I run PBE calculations in VASP for 12 point defects in crystals that contain nitrogen, and the table shows the resulting defect formation energy and maximum shift of a host atom.

\begin{tabular}{lrrrr}
\hline
crystal & crystal structure & defect & defect formation energy (eV) & max. shift of a host atom (Å) \\
\hline
Al6P5N & P31m & Al vacancy (site 1 of 3), cell of 35 atoms & 4.54 & 1.6 \\
Y3Sc2AlN6 & P3m1 & N vacancy (site 5 of 6), cell of 35 atoms & 3.17 & 0.1 \\
Nb3CN2 & P-6m2 & N vacancy, cell of 23 atoms & 3.68 & 0.0 \\
YSc2Al2N5 & C2/m & Al vacancy, cell of 29 atoms & 6.97 & 0.3 \\
Al2GaInN4 & P-42m & Al-on-In antisite, cell of 32 atoms & -3.22 & 0.2 \\
SrMg2N2 & P-3m1 & Sr interstitial, cell of 31 atoms & 7.19 & 0.4 \\
Ti2CN & Pmm2 & N vacancy, cell of 31 atoms & 2.64 & 0.1 \\
ZrHf3CN3 & I4mm & N vacancy (next to 4 Hf and 2 Zr), cell of 31 atoms & 3.50 & 0.1 \\
AlGaPN & R3m & Al vacancy, cell of 27 atoms & 3.17 & 0.8 \\
Si3Ge3N8 & Pm & Ge vacancy (site 2 of 3), cell of 27 atoms & 8.85 & 0.2 \\
TiN & I4/mmm & Ti vacancy, +3.6\% biaxial strain in the (001) plane, cell of 31 atoms & 3.51 & 0.1 \\
Al2Ga3P3N2 & R3m & N vacancy (1-fold site), cell of 29 atoms & 2.02 & 0.5 \\
\hline
\end{tabular}

In this table, the maximum shift of a host atom does not follow the defect formation energy in any clear way. The defects are neutral, and their energies refer to atoms exchanged with the pure elements.